### Calculated band gap, density and effective electron mass of crystals that contain oxygen

The table covers 17 crystals that contain oxygen. Its columns give the band gap, density and effective electron mass. Every value comes from a calculation with AM05 in SIESTA.

```
crystal       structure  band gap (eV)  density (g/cm³)  electron mass (mₑ)
Ba2TaAlO6         Fm-3m           3.56              7.6                 0.8
MgZnIn4O8         F-43m           1.51              6.1                 0.2
HfO2             rutile           3.83              9.4                 0.7
Cu8SeSO2          F-43m           1.19              5.5                 0.5
Rb2S3N2O3            Pm           1.12              2.5                 1.2
CsRbP2H4O8           Pm           5.33              3.0                 0.5
PbSb2O6           P-31m           1.78              6.6                 0.4
BaSrZrTiO6           Pm           2.24              5.7                 0.6
NaAuO2             Cmcm           0.92              6.7                 0.8
Li2BiSbO6            R3           1.34              5.9                 0.4
TiO2               C2/m           2.76              3.7                 2.0
NaLu2AgO4         I-4m2           0.40              8.5                 0.3
In2CdSiO6           R-3           1.08              6.7                 0.2
Mg2Zn2SiSnO8       Imm2           1.83              5.0                 0.3
SiGePb2O8            Pm           0.30              7.7                 0.8
AlGaIn2O6            R3           1.94              6.3                 0.2
ZrHfO4             R-3m           3.37              8.6                 0.8
```

The density ranges from 2.5 g/cm³ for Rb2S3N2O3 to 9.4 g/cm³ for HfO2. No clear trend links the band gap to the density in these crystals. The density is almost equal for Ba2TaAlO6 (7.6 g/cm³) and SiGePb2O8 (7.7 g/cm³). The band gap is not: 3.56 eV for Ba2TaAlO6, 0.30 eV for SiGePb2O8.